## Point defects in crystals that contain oxygen and their distance to the site's neighbours and gap between filled and empty levels

For 12 point defects in crystals that contain oxygen I have computed the distance to the site's neighbours and gap between filled and empty levels with PBEsol, using the unnamed code. The results are collected in the table below.

| crystal | crystal structure | defect | mean distance to neighbours (Å) | gap between filled and empty levels (eV) |
|---|---|---|---|---|
| MgZnO2 | R3m | 25% Al | 1.816 | 0.0 |
| Zn2GaNO2 | Cmc2_1 | Ge-doped, cell of 36 atoms | 1.843 | 0.0 |
| InGaZnO4 | R3m | Co-doped, cell of 28 atoms | 1.966 | 0.5 |
| LiGeBO4 | I-4 | Mg-doped, −1.2% biaxial strain in the (001) plane, cell of 56 atoms | 1.977 | 0.0 |
| CaTiGeO5 | C2/c | Pb-doped, cell of 32 atoms | 2.035 | 1.9 |
| WMoO4 | – | Nb-doped, sheet, cell of 36 atoms | 2.069 | 0.0 |
| LiNbO3 | R3c | Re-doped, cell of 70 atoms | 2.075 | 1.2 |
| Y2Si2O7 | C2/m | 25% Sc | 2.131 | 4.8 |
| GeTe2O6 | P2_1/c | 4.17% F | 2.218 | 0.6 |
| YAlO3 | Pnma | Pb-doped, cell of 40 atoms | 2.220 | 0.2 |
| ZrO2 | P2_1/c | Bi-doped, cell of 48 atoms | 2.264 | 0.1 |
| Mg2ZnO3 | P-3m1 | Sb-doped, cell of 36 atoms | 2.288 | 0.0 |

I have looked for a pattern linking gap between filled and empty levels and distance to the site's neighbours in these data and found none that is clear.